What you see in the table are the density and mean nearest-neighbour distance of 10 crystals of space group P4/mmm, calculated with PBE+D3 using VASP. Keep in mind that the mean atomic mass comes from the formula, not from the calculations.

```json
[
  {"crystal": "InAu", "mean atomic mass (u)": 156, "density (g/cm³)": 12.46, "mean nearest-neighbour distance (Å)": 3.00},
  {"crystal": "TlBi", "mean atomic mass (u)": 207, "density (g/cm³)": 11.01, "mean nearest-neighbour distance (Å)": 3.40},
  {"crystal": "LiBi", "mean atomic mass (u)": 108, "density (g/cm³)": 7.80, "mean nearest-neighbour distance (Å)": 3.14},
  {"crystal": "NaBi", "mean atomic mass (u)": 116, "density (g/cm³)": 6.92, "mean nearest-neighbour distance (Å)": 3.40},
  {"crystal": "RbBi", "mean atomic mass (u)": 147, "density (g/cm³)": 6.71, "mean nearest-neighbour distance (Å)": 3.53},
  {"crystal": "InAlN2", "mean atomic mass (u)": 42, "density (g/cm³)": 6.51, "mean nearest-neighbour distance (Å)": 2.21},
  {"crystal": "Cd2SeS", "mean atomic mass (u)": 84, "density (g/cm³)": 6.45, "mean nearest-neighbour distance (Å)": 2.79},
  {"crystal": "NaSb", "mean atomic mass (u)": 72, "density (g/cm³)": 4.78, "mean nearest-neighbour distance (Å)": 3.24},
  {"crystal": "NaAs", "mean atomic mass (u)": 49, "density (g/cm³)": 4.17, "mean nearest-neighbour distance (Å)": 2.95},
  {"crystal": "Cs2BaPbCl6", "mean atomic mass (u)": 82, "density (g/cm³)": 3.45, "mean nearest-neighbour distance (Å)": 3.11}
]
```

Of all the crystals here, InAu has the highest density, at 12.46 g/cm³, and Cs2BaPbCl6 has the lowest, at 3.45 g/cm³. In general, a higher density comes with a higher mean atomic mass in this table, with some exceptions. Not every pair fits. For InAlN2 the density is 6.51 g/cm³ and for Cs2BaPbCl6 it is 3.45 g/cm³, so InAlN2 is ahead there. Its mean atomic mass, however, is lower: 42 u for InAlN2, 82 u for Cs2BaPbCl6. Why is Cs2BaPbCl6 less dense than InAlN2 when its atoms are heavier? They take up more room (39.7 Å³ per atom against 10.8 Å³), and density is mean atomic mass over volume per atom. That fully accounts for it. If we split the table, the 3 crystals that contain sodium average 5.29 g/cm³ in density, and the others average 7.77 g/cm³.